Listed below are 14 crystals of two elements with their density and mean nearest-neighbour distance, as obtained from r2SCAN+SOC calculations in the unnamed code. The mean atomic mass listed in the table follows from the formula of each crystal rather than from the computed results.

```
crystal              mean atomic mass (u)  density (g/cm³)  mean nearest-neighbour distance (Å)
GaN (rock salt)                      41.9              7.4                                 2.11
Y2O3 (R3m)                           45.2              4.9                                 2.21
NbC (WC type)                        52.5              7.5                                 2.27
Zr2C (Fd-3m)                         64.8              6.2                                 2.30
VP2 (C2/m)                           37.6              4.6                                 2.37
Al3Cu2 (P-3m1)                       41.6              4.8                                 2.46
AlW2 (P4_2/mnm)                     131.6             14.4                                 2.55
Cu3Pd (Cu3Au type)                   74.3             10.0                                 2.60
CuSn (NiAs type)                     91.1              8.2                                 2.60
Nb3In (Pm-3n)                        98.4              8.7                                 2.73
In3Au2 (P-3m1)                      147.7             10.6                                 2.80
HfMo2 (cubic Laves)                 123.5             11.5                                 2.82
PbS (rock salt)                     119.6              7.5                                 2.98
PbBi (P4/mmm)                       208.1             10.8                                 3.53
```

Crystals with a larger mean nearest-neighbour distance tend to have a higher mean atomic mass as well. An exception to this tendency is VP2: its mean nearest-neighbour distance is larger than that of Y2O3 (2.37 Å against 2.21 Å), yet its mean atomic mass is lower (37.6 u against 45.2 u). Among the listed crystals, the mean nearest-neighbour distance of PbBi is largest and that of GaN is smallest, with 3.53 Å and 2.11 Å respectively.